For 6 crystals of space group Imma that contain sulfur, the lattice parameter a and density were calculated with SevenNet-l3i5, using SevenNet 0.13.0, and the results are collected in the following table.

| crystal | a (Å) | density (g/cm³) |
|---|---|---|
| Sn3PbSeS3 | 8.3981 | 5.858 |
| Sn4Se3S | 6.0074 | 5.703 |
| Al2CuS2O2 | 5.9010 | 3.938 |
| NaSnS2 | 7.7903 | 3.812 |
| TiSnS4 | 7.0589 | 3.612 |
| LiVGaS4 | 6.9421 | 3.240 |

Within this set, the largest lattice parameter a belongs to Sn3PbSeS3 (8.3981 Å), while the smallest lattice parameter a is found for Al2CuS2O2 (5.9010 Å). The density and the lattice parameter a show no discernible correlation here.